For 18 crystals of three elements, the density of states near the Fermi level, volume per atom and density given below were calculated with RPBE, using VASP 6.6.1.

```
crystal	structure	DOS within 0.2 eV of the Fermi level (states/eV per atom)	volume per atom (Å³)	density (g/cm³)
Hf2Ga3Au3	Amm2	0.532	18.45	13.01
HfWO4	P4/mmm	0.791	10.62	11.11
HfWO4	Cmmm	0.775	12.40	9.52
CoCuSn2	Pnnm	0.627	18.51	8.07
In2CN	R-3m	0.450	13.94	7.61
VWO4	Cmmm	0.400	11.12	7.44
AlGaCo2	P4/mmm	0.549	12.07	7.38
Cr2GaCo	Heusler	1.216	13.16	7.34
AlCu2Mo	F-43m	0.752	14.21	7.30
TiWO4	Cmmm	0.652	11.31	7.24
TiMoN	R3m	0.574	12.50	6.99
LaZnAg	P-6m2	0.804	24.92	6.93
Ni4Si3Sn	R3	0.460	13.25	6.86
TiWSi4	F222	0.330	14.04	6.78
TiNbN	P3m1	0.308	13.28	6.45
GaInSe2	P4/mmm	0.446	24.69	5.76
ZrTiSi2	Pmmn	0.446	17.04	4.76
CdCuS2	P-4m2	0.866	22.54	4.42
```

The highest and lowest values of the density of states near the Fermi level are those of Cr2GaCo (1.216 states/eV per atom) and TiNbN (0.308 states/eV per atom). Among the crystals listed, the density of states near the Fermi level gives no clear indication of the density. For the 3 crystals that contain silicon, the density of states near the Fermi level averages 0.412 states/eV per atom. The remaining crystals average 0.649 states/eV per atom.